Results for crystals of space group R3m: formation energy, mean nearest-neighbour distance and density

This table holds the calculated formation energy, mean nearest-neighbour distance and density of 15 crystals of space group R3m. The calculations were done in SevenNet at the SevenNet-l3i5 level. No calculation is involved in the mean atomic mass. It is fixed by the formula.

```json
[
  {"crystal": "Hg5Te2Se2S", "mean atomic mass (u)": 144.82, "formation energy (eV/atom)": -0.1597, "mean nearest-neighbour distance (Å)": 2.714, "density (g/cm³)": 7.394},
  {"crystal": "Cd2SeS", "mean atomic mass (u)": 83.96, "formation energy (eV/atom)": -0.6332, "mean nearest-neighbour distance (Å)": 2.602, "density (g/cm³)": 4.973},
  {"crystal": "AlWMo3S8", "mean atomic mass (u)": 58.09, "formation energy (eV/atom)": -0.8211, "mean nearest-neighbour distance (Å)": 2.329, "density (g/cm³)": 5.308},
  {"crystal": "MgZn4Te5", "mean atomic mass (u)": 92.38, "formation energy (eV/atom)": -0.5588, "mean nearest-neighbour distance (Å)": 2.692, "density (g/cm³)": 5.023},
  {"crystal": "Zn5Pb2SeS6", "mean atomic mass (u)": 72.33, "formation energy (eV/atom)": -0.6370, "mean nearest-neighbour distance (Å)": 2.449, "density (g/cm³)": 4.993},
  {"crystal": "TaNb3Co8", "mean atomic mass (u)": 77.59, "formation energy (eV/atom)": -0.1988, "mean nearest-neighbour distance (Å)": 2.502, "density (g/cm³)": 10.093},
  {"crystal": "Ta5V2SiC6", "mean atomic mass (u)": 79.06, "formation energy (eV/atom)": -0.5849, "mean nearest-neighbour distance (Å)": 2.205, "density (g/cm³)": 11.529},
  {"crystal": "Si7SnC8", "mean atomic mass (u)": 25.71, "formation energy (eV/atom)": -0.0659, "mean nearest-neighbour distance (Å)": 1.907, "density (g/cm³)": 3.812},
  {"crystal": "Zn4PbTe2Se3", "mean atomic mass (u)": 96.08, "formation energy (eV/atom)": -0.5367, "mean nearest-neighbour distance (Å)": 2.596, "density (g/cm³)": 5.606},
  {"crystal": "YSc2GaN4", "mean atomic mass (u)": 38.07, "formation energy (eV/atom)": -1.3655, "mean nearest-neighbour distance (Å)": 2.259, "density (g/cm³)": 5.322},
  {"crystal": "Al2GaInP4", "mean atomic mass (u)": 45.30, "formation energy (eV/atom)": -0.4681, "mean nearest-neighbour distance (Å)": 2.398, "density (g/cm³)": 3.411},
  {"crystal": "Ta5NbFe7", "mean atomic mass (u)": 106.81, "formation energy (eV/atom)": -0.2422, "mean nearest-neighbour distance (Å)": 2.565, "density (g/cm³)": 12.624},
  {"crystal": "SnPbTeS", "mean atomic mass (u)": 121.39, "formation energy (eV/atom)": -0.4015, "mean nearest-neighbour distance (Å)": 3.022, "density (g/cm³)": 6.801},
  {"crystal": "NbMoSiC", "mean atomic mass (u)": 57.24, "formation energy (eV/atom)": -0.3751, "mean nearest-neighbour distance (Å)": 2.283, "density (g/cm³)": 6.982},
  {"crystal": "SiSnC2", "mean atomic mass (u)": 42.70, "formation energy (eV/atom)": 0.4050, "mean nearest-neighbour distance (Å)": 1.967, "density (g/cm³)": 5.373}
]
```

In most cases, the crystal with the higher mean atomic mass also has the larger mean nearest-neighbour distance. Ta5V2SiC6 and Al2GaInP4 go against this tendency. With a mean atomic mass of 79.06 u, Ta5V2SiC6 is above Al2GaInP4 (45.30 u), while the mean nearest-neighbour distance of Ta5V2SiC6, 2.205 Å, is smaller than that of Al2GaInP4, 2.398 Å. Likewise, Ta5NbFe7 does not follow the tendency when set beside Cd2SeS. Its mean atomic mass (106.81 u) is higher than that of Cd2SeS (83.96 u), while its mean nearest-neighbour distance (2.565 Å) is smaller than that of Cd2SeS (2.602 Å). Of all crystals here, Si7SnC8 comes out with the smallest mean nearest-neighbour distance, 1.907 Å. At the other end is SnPbTeS, with 3.022 Å.